**Band gap on the k-point mesh and volume per atom for a set of crystals that contain lithium**

We report the band gap on the k-point mesh and volume per atom of 8 crystals that contain lithium, calculated at the PBE+U level with VASP 6.6.1. A gap below 0.1 eV counts as zero. The mean atomic mass is set by the formula, not by the calculations.

```
crystal      structure  gap on the k-point mesh (eV)  volume per atom (Å³)  mean atomic mass (u)
Li6FeB4O10         P-1                          3.89                   9.8                    14
LiCr4Ni3O12       Im-3                          0.00                   9.8                    29
Li2MnP2O7         C2/c                          3.47                  13.3                    20
Li4Eu3TmSn4     P6_3mc                          0.00                  26.3                    94
Li23Gd6C         Fm-3m                          0.00                  22.5                    37
NaLiMn3O7         Fmmm                          0.95                  10.5                    26
Li2FeF5           C2/c                          3.87                  11.0                    21
LiYCr2O6        Pmn2_1                          0.61                  10.4                    30
```

Crystals with a larger band gap on the k-point mesh tend to have a lower mean atomic mass. For Li2FeF5 and Li2MnP2O7 the pattern is reversed: Li2FeF5 leads in band gap on the k-point mesh (3.87 eV against 3.47 eV), yet its mean atomic mass is higher (21 u against 20 u).